The volume per atom and density of states near the Fermi level in this table were calculated for 9 crystals that contain niobium with r2SCAN+D3(BJ). The calculations were run in VASP 6.6.1.

<table>
<tr><th>crystal</th><th>volume per atom (Å³)</th><th>DOS within 0.2 eV of the Fermi level (states/eV per atom)</th></tr>
<tr><td>NbRhTe2Se2 (Pm)</td><td>23.97</td><td>0.142</td></tr>
<tr><td>NbMo2Se3S3 (P3m1)</td><td>19.41</td><td>0.280</td></tr>
<tr><td>HfNbSe4 (P2/m)</td><td>23.30</td><td>0.408</td></tr>
<tr><td>NbSnS4 (C2/m)</td><td>21.73</td><td>0.423</td></tr>
<tr><td>NbAlAs2Br2 (P2/m)</td><td>23.05</td><td>0.452</td></tr>
<tr><td>NbS2 (CdI2 type)</td><td>19.17</td><td>0.598</td></tr>
<tr><td>NbS2 (R-3m)</td><td>19.70</td><td>0.607</td></tr>
<tr><td>NbTe2 (R3m)</td><td>26.79</td><td>0.927</td></tr>
<tr><td>TaNbTe2S2 (P3m1)</td><td>23.29</td><td>1.005</td></tr>
</table>

NbTe2 shows the largest volume per atom in the table (26.79 Å³), while the smallest belongs to NbS2 (CdI2 type) (19.17 Å³). In this table, the density of states near the Fermi level and the volume per atom show no clear relation to each other.